**Tabulated mean nearest-neighbour distance and minimum optical phonon frequency for crystals that contain cobalt**

The mean nearest-neighbour distance and minimum optical phonon frequency of 10 crystals that contain cobalt were calculated with PBEsol by means of the unnamed code. The values are reported in the table below.

| crystal | mean nearest-neighbour distance (Å) | min. optical phonon at Γ (cm⁻¹) |
|---|---|---|
| In2Co (I4/mcm) | 2.649 | 42.91 |
| Li2FeCoO4 (C2/m) | 1.958 | 97.33 |
| ThCo2 (cubic Laves) | 2.660 | 97.85 |
| TiMnCo4Si2 (P4/nmm) | 2.425 | 118.91 |
| CdCo6Cu2Si3 (Cmmm) | 2.357 | 128.39 |
| CoSnO3 (R-3) | 2.036 | 130.05 |
| NbCo2Cu (P4/mmm) | 2.510 | 145.32 |
| Co2NiSi6 (I4/mmm) | 2.293 | 154.09 |
| CoMo (P4/mmm) | 2.600 | 182.05 |
| Co4Si3Ge (R3) | 2.312 | 184.80 |

No clear relation between the minimum optical phonon frequency and the mean nearest-neighbour distance can be discerned in this table. Among the crystals listed, Co4Si3Ge has the highest minimum optical phonon frequency, at 184.80 cm⁻¹, whereas the lowest minimum optical phonon frequency, 42.91 cm⁻¹, belongs to In2Co. For Li2FeCoO4 and ThCo2 the minimum optical phonon frequency is practically the same, 97.33 cm⁻¹ against 97.85 cm⁻¹. The mean nearest-neighbour distance, however, is 1.958 Å in the one case and 2.660 Å in the other.